**Computed distance to the site's neighbours and change in volume per atom for point defects in crystals that contain tungsten**

We calculated the distance to the site's neighbours and change in volume per atom of 10 point defects in crystals that contain tungsten with EAM, using LAMMPS, and the results are given below.

| crystal | crystal structure | defect | mean distance to neighbours (Å) | change in volume (%) |
|---|---|---|---|---|
| Co3W | P6_3/mmc | Mo-doped, cell of 24 atoms | 2.599 | 2.42 |
| W7Mo | C2/m | Ta-doped, cell of 24 atoms | 2.747 | 0.42 |
| Ti2W5 | Fmmm | 12.5% Zr | 2.814 | 0.57 |
| WMo7 | Im-3m | Au-doped, cell of 32 atoms | 2.737 | 0.41 |
| WMo | CsCl type | 6.25% Pb | 2.866 | 2.52 |
| TaW5Mo2 | Pm | Fe-doped, cell of 32 atoms | 2.702 | −0.67 |
| W | bcc | 12.5% Mo | 2.742 | 0.12 |
| TaCo6W | P-6m2 | 5.56% Ni | 2.576 | −0.14 |
| WMo2 | C2/m | 6.25% Pb | 2.850 | 3.39 |
| Ta2W2Mo | R3m | Ag-doped, cell of 35 atoms | 2.810 | 0.56 |

A larger change in volume per atom tended to go with a larger distance to the site's neighbours. This did not hold for Mo-doped Co3W and Ta-doped W7Mo. Mo-doped Co3W had a larger change in volume per atom (2.42 %, against 0.42 % for Ta-doped W7Mo), and yet its distance to the site's neighbours was smaller: 2.599 Å against 2.747 Å. For change in volume per atom, the extremes were WMo2 with 6.25% Pb at 3.39 % and Fe-doped TaW5Mo2 at −0.67 %. For the crystals that contain tantalum, 3 in all, the mean change in volume per atom came to −0.08 %. The others averaged 1.41 %.